**Calculated band gaps of crystals that contain silicon**

The table lists the band gaps of 18 crystals that contain silicon, calculated with PBE0 in VASP 6.6.1. The structures used here are those obtained by relaxation with HSE06. Mean atomic mass is determined by the formula and was not calculated.

```
crystal        structure  mean atomic mass (u)  band gap (eV)
SiO2              rutile                 20.03          8.530
SiPbO4               I-4                 49.88          4.352
Zn2SiO4             Cmmm                 31.83          4.501
SiO2            fluorite                 20.03          4.400
SiO2                C2/m                 20.03          8.878
SiO2            I4_1/amd                 20.03          9.218
TiSiO4               I-4                 23.32          6.691
Cd4Si3GeAs4P4         P1                 64.38          2.450
CdSiAsP               Cc                 61.60          2.541
Hf2SiGeO8          I-4m2                 48.81          7.702
Hf2SiGeO8           P2/c                 48.81          7.668
Cd2SiGeAs2P2          P1                 67.17          2.257
SnSiO4               I-4                 35.13          5.981
ZrSiGeSnO8         I-4m2                 36.55          5.559
SiGeO4               I-4                 27.45          7.567
Cd4SiGe3As4P4         P1                 69.95          1.973
HfSiO4          I4_1/amd                 45.10          8.008
SiGeSn2O8          I-4m2                 38.84          4.405
```

The band gap and the mean atomic mass broadly move in opposite directions across the table. The trend does not hold for HfSiO4 against SiO2 (fluorite). Although HfSiO4 has a larger band gap, 8.008 eV compared with 4.400 eV, its mean atomic mass of 45.10 u is higher than the 20.03 u of SiO2 (fluorite). With almost equal band gaps, 7.668 eV for Hf2SiGeO8 (P2/c) and 7.567 eV for SiGeO4, the two crystals still differ markedly in mean atomic mass: 48.81 u against 27.45 u.